# Lattice parameter a and density of crystals of space group I-4m2 that contain platinum

Below are lattice parameter a and density for 7 crystals of space group I-4m2 that contain platinum. All numbers come from PET-OMat-S calculations run in UPET.

| crystal | a (Å) | density (g/cm³) |
|---|---|---|
| La2Ga5In5Pt | 4.63 | 7.281 |
| Ti3NiPt2Ge3 | 4.15 | 8.780 |
| ZrPtRuSi2 | 3.99 | 9.298 |
| HfPtRuSi2 | 3.97 | 11.262 |
| TiPtRuSi2 | 3.95 | 8.655 |
| NiPtSi | 3.92 | 11.031 |
| MnFePt2 | 3.80 | 14.389 |

A higher density tends to come with a smaller lattice parameter a in this set. ZrPtRuSi2 and TiPtRuSi2 go against this: ZrPtRuSi2 has the higher density (9.298 g/cm³ against 8.655 g/cm³), yet its lattice parameter a is larger, 3.99 Å against 3.95 Å. Of all entries, La2Ga5In5Pt has the largest lattice parameter a (4.63 Å) and MnFePt2 the smallest (3.80 Å). Series with one element replaced by the next heavier one in its group: TiPtRuSi2 3.95 Å, ZrPtRuSi2 3.99 Å, HfPtRuSi2 3.97 Å. The lattice parameter a rises at some steps and falls at others.